Log entry: minimum direct gap and lattice parameter a of crystals with the fluorite structure

Table of minimum direct gap and lattice parameter a for 7 crystals with the fluorite structure. The calculations were done in CP2K 2026.2 with rev-vdW-DF2.

| crystal | minimum direct gap (eV) | a (Å) |
|---|---|---|
| MgF2 | 6.89 | 4.9677 |
| CeO2 | 1.95 | 5.4631 |
| CaF2 | 7.29 | 5.4820 |
| BaF2 | 6.54 | 6.2246 |
| SrF2 | 6.73 | 5.8270 |
| CaCl2 | 4.75 | 6.7009 |
| CdF2 | 3.38 | 5.4520 |

There is no obvious pattern linking lattice parameter a to minimum direct gap among these crystals. The lattice parameter a runs from 4.9677 Å for MgF2 up to 6.7009 Å for CaCl2. In the series MgF2 4.9677 Å, CaF2 5.4820 Å, SrF2 5.8270 Å, BaF2 6.2246 Å, one element moves down its group and the lattice parameter a increases at every step.